For 7 crystals of space group P4/mmm, the density of states near the Fermi level and formation energy were calculated with PBEsol, using VASP. The table collects the results.

```
crystal     DOS within 0.2 eV of the Fermi level (states/eV per atom)  formation energy (eV/atom)
Li2TiAu                                                          0.72                        0.02
La6ZnInC2                                                        1.02                       -0.18
NaYBi6                                                           0.48                       -0.29
ThPb                                                             0.74                       -0.34
Cs2ScCuBr6                                                       0.13                       -1.56
PrBi2IO4                                                         1.04                       -1.98
SrLaFe2O6                                                        0.31                       -2.36
```

Of all entries, PrBi2IO4 shows the highest density of states near the Fermi level and Cs2ScCuBr6 the lowest density of states near the Fermi level. Sorting by density of states near the Fermi level leaves the formation energy without a recognisable pattern.